## Crystals that contain oxygen: maximum zone-centre phonon frequency without LO shift and band gap

Calculations with LAK, run in VASP 6.6.1, supply the maximum zone-centre phonon frequency without LO shift and band gap of the 12 crystals that contain oxygen in the table.

| crystal | max. phonon at Γ, no LO shift (cm⁻¹) | band gap (eV) |
|---|---|---|
| Rb2O (antifluorite) | 186 | 1.65 |
| Ba2SrPbO (P4/mmm) | 196 | 0.00 |
| KNbO3 (cubic perovskite) | 479 | 1.98 |
| PbTiO3 (cubic perovskite) | 491 | 2.20 |
| SrTiO3 (cubic perovskite) | 536 | 2.40 |
| SrZrO3 (cubic perovskite) | 545 | 3.98 |
| ScInO3 (P3m1) | 567 | 2.80 |
| SrHfO3 (cubic perovskite) | 577 | 4.53 |
| SnPbO3 (cubic perovskite) | 662 | 2.38 |
| Zr3GeO8 (P-43m) | 763 | 4.47 |
| HfSi2GeO8 (Immm) | 938 | 3.34 |
| SnSiO4 (F-43m) | 1119 | 3.70 |

On the whole, the band gap grows with the maximum zone-centre phonon frequency without LO shift: where the maximum zone-centre phonon frequency without LO shift is higher, the band gap is mostly larger too. Compare SnPbO3 with SrZrO3: the maximum zone-centre phonon frequency without LO shift of SnPbO3, 662 cm⁻¹, exceeds that of SrZrO3, 545 cm⁻¹, yet the band gap of SnPbO3, 2.38 eV, is smaller than the 3.98 eV of SrZrO3.